Table of crystals with the fcc structure with their longitudinal speed of sound, Young's modulus, volume per atom and elastic constant C12

Each row of the table belongs to one of 12 crystals with the fcc structure and shows its longitudinal speed of sound, Young's modulus, volume per atom and elastic constant C12, as the chgnet package calculates them with CHGNet 0.3.0.

| crystal | longitudinal speed of sound (km/s) | Young's modulus (GPa) | volume per atom (Å³) | C12 (GPa) |
|---|---|---|---|---|
| Pd | 4.2 | 86.5 | 15.444 | 150 |
| Sc | 4.5 | 31.2 | 24.654 | 41 |
| Co | 4.5 | 122.0 | 10.761 | 108 |
| Ru | 5.3 | 125.1 | 13.969 | 274 |
| Y | 3.4 | 23.8 | 32.926 | 38 |
| Cu | 4.9 | 88.0 | 11.829 | 162 |
| Hf | 3.1 | 30.0 | 22.388 | 110 |
| Ag | 3.1 | 47.0 | 17.985 | 67 |
| Au | 2.6 | 22.6 | 18.150 | 103 |
| Ac | 1.9 | 12.1 | 45.448 | 24 |
| Al | 4.8 | 26.6 | 16.525 | 47 |
| Ni | 5.8 | 186.4 | 10.750 | 190 |

Of all entries, Ac has the largest volume per atom, at 45.448 Å³, and Ni the smallest volume per atom, at 10.750 Å³. Crystals with a higher Young's modulus mostly have a smaller volume per atom. The tendency does not hold for Sc and Au. Although Sc has a higher Young's modulus (31.2 GPa against 22.6 GPa), its volume per atom is larger than that of Au (24.654 Å³ against 18.150 Å³).